**Calculated elastic constant C12, maximum zone-centre phonon frequency without LO shift, minimum optical phonon frequency and volume per atom for a set of crystals of space group P4mm**

Here are the calculated elastic constant C12, maximum zone-centre phonon frequency without LO shift, minimum optical phonon frequency and volume per atom for 9 crystals of space group P4mm, obtained with MACE-MPA-0 in MACE 0.3.16.

```
crystal,C12 (GPa),"max. phonon at Γ, no LO shift (cm⁻¹)",min. optical phonon at Γ (cm⁻¹),volume per atom (Å³)
Ta4CBr,79.92,549.51,38.8,17.0
Al3Ni2Cu,145.76,376.69,126.9,12.6
CoPt2RuSi8,111.78,349.04,31.4,15.2
Al2NiCu,126.41,327.90,135.0,13.0
Al2CoCu,138.19,319.38,145.1,12.8
Ga2Fe3Co3Rh2,149.97,244.44,77.2,12.6
Co2Ni2Pt3Ru,121.27,223.57,57.6,13.2
FeNi3Ir3Ge,169.98,222.07,94.2,13.0
CoNiPtRu,119.64,210.43,86.7,12.9
```

On the whole, the elastic constant C12 is lower where the volume per atom is larger. FeNi3Ir3Ge and Al2CoCu go against this. The volume per atom of FeNi3Ir3Ge is larger (13.0 Å³ against 12.8 Å³), but its elastic constant C12 is higher (169.98 GPa against 138.19 GPa). FeNi3Ir3Ge and CoNiPtRu have nearly the same volume per atom (13.0 Å³ and 12.9 Å³) but clearly different elastic constants C12 (169.98 GPa and 119.64 GPa).